## Results for crystals that contain palladium: density of states near the Fermi level, formation energy and mean nearest-neighbour distance

We calculated density of states near the Fermi level, formation energy and mean nearest-neighbour distance for 13 crystals that contain palladium. The runs used PBE in GPAW 26.7.0. Results are in the table.

```
crystal      structure  DOS within 0.2 eV of the Fermi level (states/eV per atom)  formation energy (eV/atom)  mean nearest-neighbour distance (Å)
Hf3CoPd2Ge3       Amm2                                                       0.60                      -0.723                                 2.57
Zr2TiPdSi4          Pm                                                       0.59                      -0.632                                 2.53
PdPt5SiGe2          Pm                                                       0.23                      -0.455                                 2.49
PdSi             P2_13                                                       0.32                      -0.356                                 2.59
PdBi2           I4/mmm                                                       0.44                      -0.205                                 3.00
InNiCuPd         F-43m                                                       0.54                      -0.183                                 2.67
Ni2PdSi4Ge          Pm                                                       0.37                      -0.173                                 2.35
AuPdPb4           I422                                                       0.46                      -0.146                                 3.04
Fe2NiPdB2         Fmm2                                                       0.70                      -0.121                                 2.20
PdRuGe          P4/nmm                                                       1.19                      -0.108                                 2.48
MnCoNiPd          Pmmm                                                       1.10                      -0.009                                 2.61
PdPt5            P-6m2                                                       1.93                       0.044                                 2.76
Co3Ni2Pd5         P3m1                                                       1.34                       0.074                                 2.56
```

The mean nearest-neighbour distance of AuPdPb4 is the largest in the set (3.04 Å). The mean nearest-neighbour distance of Fe2NiPdB2 is the smallest (2.20 Å). Knowing the mean nearest-neighbour distance of a crystal in this table does not help predict its formation energy. A similar mean nearest-neighbour distance does not mean a similar formation energy. PdSi and MnCoNiPd show 2.59 Å and 2.61 Å, but -0.356 eV/atom and -0.009 eV/atom.